## Calculated density and mean nearest-neighbour distance for crystals that contain sodium

This brief covers 8 crystals that contain sodium. For each, it gives density and mean nearest-neighbour distance. The values come from MACE-MPA-0+D3(BJ) calculations run in MACE.

| crystal | structure | density (g/cm³) | mean nearest-neighbour distance (Å) |
|---|---|---|---|
| NaBr | rock salt | 3.317 | 2.95 |
| Na3P | P6_3/mmc | 1.871 | 2.84 |
| NaYS2 | R-3m | 3.322 | 2.77 |
| NaLiY2S4 | C2/m | 3.373 | 2.73 |
| NaGaBr4 | Cmcm | 3.320 | 2.46 |
| NaTaO3 | Cmcm | 7.013 | 2.08 |
| NaSbO3 | R3c | 5.521 | 2.05 |
| Na2ZnGeO4 | C222_1 | 3.782 | 1.92 |

At the top of the mean nearest-neighbour distance range is NaBr, with 2.95 Å. At the bottom is Na2ZnGeO4, with 1.92 Å. The trend is negative. A larger mean nearest-neighbour distance usually comes with a lower density. NaTaO3 goes against this trend. Its mean nearest-neighbour distance is larger than that of Na2ZnGeO4, 2.08 Å against 1.92 Å. Yet its density is higher, 7.013 g/cm³ against 3.782 g/cm³.